**Table of density of states near the Fermi level and Fermi velocity for crystals of the CdI2 type**

Calculated values, PBE in ABINIT: density of states near the Fermi level and Fermi velocity for 6 crystals of the CdI2 type, one row per crystal. The mean atomic mass is fixed by the formula, so it is not part of the calculated results.

```
crystal  DOS within 0.2 eV of the Fermi level (states/eV per atom)  mean atomic mass (u)  mean Fermi velocity (×10⁵ m/s)
Fe2Ni                                                          1.0                 56.79                            3.08
Ir2Ru                                                          0.9                161.84                            6.29
Co2Pd                                                          0.9                 74.76                            3.63
PdTe2                                                          0.5                120.54                            6.30
BaSi2                                                          0.3                 64.50                            5.75
Al2Cu                                                          0.2                 39.17                           10.31
```

Al2Cu has the highest Fermi velocity in the table (10.31 ×10⁵ m/s), and Fe2Ni has the lowest Fermi velocity (3.08 ×10⁵ m/s). I see a tendency for the density of states near the Fermi level to be lower where the Fermi velocity is higher. I note Ir2Ru as an exception. Against BaSi2, it has the higher Fermi velocity (6.29 ×10⁵ m/s against 5.75 ×10⁵ m/s), while its density of states near the Fermi level is higher (0.9 states/eV per atom against 0.3 states/eV per atom). Similar Fermi velocity, different density of states near the Fermi level: Ir2Ru has 6.29 ×10⁵ m/s and 0.9 states/eV per atom, PdTe2 has 6.30 ×10⁵ m/s and 0.5 states/eV per atom.